Calculated density of states near the Fermi level, degree of spin polarisation near the Fermi level and maximum atomic spin moment for 12 crystals that contain hafnium are given in the table. The calculations used PBE as implemented in SIESTA 5.4.2. These values refer to structures relaxed beforehand with PBEsol. For clarity, the mean atomic mass is derived from the formula and is not a calculated result.

| crystal | DOS within 0.2 eV of the Fermi level (states/eV per atom) | degree of spin polarisation (%) | max. spin moment of an atom (μB) | mean atomic mass (u) |
|---|---|---|---|---|
| ScHfFe4 (F-43m) | 0.669 | 18.7 | 1.749 | 74.47 |
| HfMnSi2Pb2 (C2/m) | 0.593 | 29.8 | 3.703 | 117.33 |
| HfTiN2 (P-6m2) | 0.592 | 17.2 | 0.489 | 63.59 |
| HfVO4 (R-3m) | 0.476 | 100.0 | 1.094 | 48.90 |
| CaHfFe2O6 (R32) | 0.459 | 75.9 | 2.587 | 42.63 |
| ZrHfVN3 (Imm2) | 0.411 | 21.3 | 1.388 | 60.45 |
| Hf3VN4 (Pm-3m) | 0.387 | 25.2 | 1.723 | 80.31 |
| Hf2Nb2CrC5 (R3m) | 0.384 | 21.2 | 1.746 | 65.48 |
| HfCr3N4 (Cmmm) | 0.371 | 30.5 | 2.600 | 48.81 |
| HfTiCrN3 (P3m1) | 0.371 | 1.7 | 2.067 | 53.40 |
| SrCaHfRuO6 (I-4) | 0.277 | 98.7 | 1.328 | 50.33 |
| Hf3CrN4 (C2/m) | 0.253 | 51.2 | 1.045 | 80.44 |

The largest maximum atomic spin moment in the table belongs to HfMnSi2Pb2 (3.703 μB), and the smallest to HfTiN2 (0.489 μB). I see no clear relation between the density of states near the Fermi level and the maximum atomic spin moment in this table. HfMnSi2Pb2 and HfTiN2 have nearly the same density of states near the Fermi level (0.593 states/eV per atom and 0.592 states/eV per atom), but clearly different maximum atomic spin moments (3.703 μB and 0.489 μB).